# Overview of change in volume per atom and substitution energy for point defects in crystals that contain potassium

For 15 point defects in crystals that contain potassium we calculated the change in volume per atom and substitution energy with PET-OMAD-S in UPET 0.3.1, and the results are in the table below.

```
crystal,crystal structure,defect,change in volume (%),substitution energy (eV)
K2Ag8Te3Se3,Pmm2,"La-doped, cell of 32 atoms",-2.7,-2.244
K2AgBiSb2,P-4m2,"Hf-doped, cell of 24 atoms",-2.5,-1.538
KAu4Sn2,I4/mcm,"La-doped, cell of 28 atoms",-1.4,-1.192
KHg2,Imma,"Sr-doped, cell of 24 atoms",-1.7,-0.667
KGa3,F222,"Hg-doped, cell of 24 atoms",1.3,0.049
KH,rock salt,"Rb-doped, cell of 32 atoms",1.6,0.114
KCu4S3,P4/mmm,"Se-doped, cell of 32 atoms",0.9,0.295
KCu4As2,R-3m,"Si-doped, cell of 28 atoms",-0.3,0.499
KBi2,cubic Laves,"Ge-doped, cell of 24 atoms",-1.3,0.617
K4Na4AsPCl2,Pm,"Se-doped, cell of 24 atoms",-0.7,0.714
KMo3Se3,P6_3/m,"P-doped, cell of 28 atoms",-0.2,0.831
KNbSe2,P6_3/mmc,"As-doped, −2% biaxial strain in the (0001) plane, cell of 32 atoms",0.1,1.166
KNbO3,Amm2,"Mo-doped, cell of 30 atoms",-1.9,2.691
K4PCl,R-3m,"C-doped, cell of 24 atoms",-2.9,5.445
K2NbSbO6,Fm-3m,"Sn-doped, cell of 40 atoms",0.5,5.552
```

For these crystals, knowing the change in volume per atom tells you little about the substitution energy. For the defect energies, atoms are exchanged with the pure elements, and the defects carry no charge.